## Computed density of states near the Fermi level and defect formation energy for point defects in crystals that contain hafnium

For each of 10 point defects in crystals that contain hafnium, the table shows the density of states near the Fermi level and defect formation energy. These are calculated values (PBE, GPAW).

```
crystal,crystal structure,defect,DOS within 0.4 eV of the Fermi level (states/eV per atom),defect formation energy (eV)
ZrHfC2,R-3m,"Hf-on-Zr antisite, cell of 28 atoms",0.155,-0.1
Hf10CuSn7,P-31m,"Sn-on-Hf antisite (14-fold site), cell of 36 atoms",0.525,1.3
Hf2CdAg,P4mm,"Cd interstitial, −1.5% biaxial strain in the (001) plane, cell of 33 atoms",0.491,3.4
Hf2CS,R-3m,"S vacancy, cell of 27 atoms",0.313,3.2
Hf3CN2,P-3m1,"Hf vacancy (next to 6 N), cell of 23 atoms",0.168,2.5
Hf2Al4C5,R-3m,"C vacancy (next to 6 Hf), cell of 32 atoms",0.164,1.5
HfTiN2,Cm,"Ti vacancy (site 1 of 3), cell of 23 atoms",0.320,2.5
Hf2TaNbC4,P2/m,"Hf-on-Nb antisite, cell of 32 atoms",0.272,-0.7
HfTi2N3,P-3m1,"B interstitial, cell of 25 atoms",0.381,5.0
HfZn2,cubic Laves,"Zn-on-Hf antisite, cell of 24 atoms",0.709,0.7
```

- Knowing the defect formation energy of a crystal in this table says little about its density of states near the Fermi level.
- The 5 crystals that contain carbon have a mean density of states near the Fermi level of 0.214 states/eV per atom, the rest one of 0.485 states/eV per atom.
- The highest density of states near the Fermi level belongs to the Zn-on-Hf antisite in HfZn2 (0.709 states/eV per atom), the lowest density of states near the Fermi level to the Hf-on-Zr antisite in ZrHfC2 (0.155 states/eV per atom).

All defects here are neutral, and their energies assume atoms are exchanged with the pure elements.